For 10 crystals with the Heusler structure, the Poisson's ratio, lattice parameter a and shear modulus were calculated with PBE in CP2K and are given in the table. The formula alone determines the mean atomic mass given in the table.

| crystal | Poisson's ratio | mean atomic mass (u) | a (Å) | shear modulus (GPa) |
|---|---|---|---|---|
| NbAlFe2 | 0.25 | 58 | 5.9229 | 126 |
| LiIn2Pd | 0.34 | 86 | 6.6680 | 24 |
| FeCo2Si | 0.29 | 50 | 5.6325 | 97 |
| Al2CoCu | 0.31 | 44 | 5.8337 | 64 |
| LiIn2Ir | 0.34 | 107 | 6.5574 | 37 |
| AgAuPd2 | 0.41 | 129 | 6.4394 | 27 |
| TaAlRu2 | 0.26 | 103 | 6.1729 | 137 |
| TiNbMo2 | 0.40 | 83 | 6.4067 | 41 |
| VAlFe2 | 0.24 | 47 | 5.7070 | 140 |
| TiTaRu2 | 0.35 | 108 | 6.2600 | 77 |

Of all entries, VAlFe2 has the highest shear modulus, at 140 GPa, and LiIn2Pd the lowest, at 24 GPa. Shear modulus and Poisson's ratio tend to move in opposite directions in this table. TiNbMo2 and LiIn2Pd do not fit. The shear modulus is higher for TiNbMo2 (41 GPa against 24 GPa), while the Poisson's ratio of TiNbMo2 is higher (0.40 against 0.34). The 4 crystals that contain aluminium have a mean shear modulus of 117 GPa, the others one of 50 GPa.